# Lattice parameter b, bulk modulus and lattice parameter a across a set of crystals of space group I2_12_12_1

Here we collect 13 crystals of space group I2_12_12_1 and list their lattice parameter b, bulk modulus and lattice parameter a. All values were calculated with PET-MAD-S 1.6, using UPET.

| crystal | b (Å) | bulk modulus (GPa) | a (Å) |
|---|---|---|---|
| Zn3Sn2PbAs5P | 5.8916 | 58.46 | 5.8873 |
| AlGaSbAs | 5.9247 | 58.08 | 5.9226 |
| CdSnAsP | 6.0781 | 57.49 | 6.0004 |
| MgGeSbAs | 6.2660 | 48.34 | 6.1174 |
| Zn3Sn2PbAs2P4 | 5.7816 | 63.23 | 5.7854 |
| CdSnBiSb | 6.7006 | 39.16 | 6.5833 |
| ZnSiSbAs | 5.8660 | 59.68 | 5.7920 |
| GaCuAsBr | 5.8744 | 45.32 | 5.7145 |
| ZnSnAsP | 5.7667 | 61.91 | 5.7473 |
| ZnSnSbAs | 6.0739 | 51.11 | 6.0570 |
| CdPbAsP | 6.1545 | 52.61 | 6.0547 |
| InCuAsCl | 6.1515 | 44.05 | 5.8218 |
| BeGeTeC | 4.9811 | 94.81 | 4.9470 |

The bulk modulus runs from 39.16 GPa for CdSnBiSb up to 94.81 GPa for BeGeTeC. Here bulk modulus and lattice parameter b tend to go in opposite directions: where the bulk modulus is higher, the lattice parameter b is mostly smaller. CdSnAsP and GaCuAsBr run against this: CdSnAsP has the higher bulk modulus (57.49 GPa against 45.32 GPa), yet its lattice parameter b is larger (6.0781 Å against 5.8744 Å).